Listed below are the birefringence, formation energy and static permittivity of 9 crystals that contain oxygen. None of the values is taken from experiment: each was calculated with PBEsol, with VASP 6.6.1 used for the runs.

```
crystal       structure  birefringence, extraordinary less ordinary index  formation energy (eV/atom)  static relative permittivity
WMoPb2O8            I-4                                            −0.089                      −1.917                            24
ZrCdO3              R32                                            −0.065                      −2.492                            22
Mg2ZrO4           I-42d                                            −0.039                      −2.932                            11
MgZnO2             P4mm                                            −0.032                      −2.107                            16
Na2BH4ClO4       P4/nmm                                            −0.029                      −1.660                             5
MgO         zinc blende                                             0.000                      −2.671                             6
GaAsO4           P3_121                                             0.034                      −1.543                             6
GaBP2O8             P-4                                             0.037                      −2.283                             5
ZrCO4          I4_1/amd                                             0.161                      −2.403                            14
```

Of the crystals listed, GaAsO4 has the highest formation energy (−1.543 eV/atom), while Mg2ZrO4 has the lowest formation energy (−2.932 eV/atom). When the formation energy is compared with the static permittivity, no consistent pattern is found for these crystals.